### Single layers: band gap, ionisation energy and electron affinity

Calculated values of band gap, ionisation energy and electron affinity are given for 6 single layers. All calculations were carried out in VASP 6.6.1 at the revPBE+D3(BJ) level. Prior to these calculations, all structures were relaxed with PBE+D3(BJ).

```
crystal      band gap (eV)  ionisation energy (eV)  electron affinity (eV)
GaInSeS              1.441                   5.765                     4.3
As2Se3               0.788                   5.001                     4.2
BiSb5Te6Se3          0.712                   4.852                     4.1
ZnGa2S4              1.333                   5.163                     3.8
GaSe                 2.101                   5.757                     3.7
SnO                  3.106                   5.326                     2.2
```

In general, a larger band gap goes with a higher ionisation energy in this table, although the relation does not hold for every pair. Against this tendency, the ionisation energy of SnO (5.326 eV) is lower than that of GaInSeS (5.765 eV), even though the band gap of SnO (3.106 eV) is larger than that of GaInSeS (1.441 eV). The band gap ranges from 0.712 eV for BiSb5Te6Se3 to 3.106 eV for SnO.